Crystals that contain germanium compared by density and volume per atom

We calculate the density and volume per atom of 7 crystals that contain germanium. We use r2SCAN+rVV10 and run the calculations in VASP 6.6.1. The table below shows the results. The column of mean atomic mass needs no calculation. The formula determines it.

```
crystal             density (g/cm³)  volume per atom (Å³)  mean atomic mass (u)
GeSe (P6_3mc)                   5.3                23.664                  75.8
GeSn3 (P-4m2)                   5.6                31.679                 107.2
GeSn3O4 (Cm)                    6.1                16.816                  61.6
Ge3Sn5O8 (P4mm)                 6.2                15.819                  58.7
GeO2 (rutile)                   6.2                 9.283                  34.9
Ti2NiPtGe2 (P-4m2)              8.5                16.121                  82.5
RuGe (CsCl type)               10.6                13.609                  86.8
```

As a rule, a larger volume per atom comes with a lower density. The rule is a tendency, not a law. GeO2 has a volume per atom of 9.283 Å³ and a density of 6.2 g/cm³. Ti2NiPtGe2 has a larger volume per atom, 16.121 Å³. Its density, 8.5 g/cm³, is nonetheless higher. This pair goes against the trend.

Compare the mean atomic masses: 82.5 u for Ti2NiPtGe2 and 34.9 u for GeO2. The heavier atoms of Ti2NiPtGe2 more than make up for its larger volume per atom. That is why Ti2NiPtGe2 is the denser crystal. The volume per atom ranges from 9.283 Å³ for GeO2 to 31.679 Å³ for GeSn3.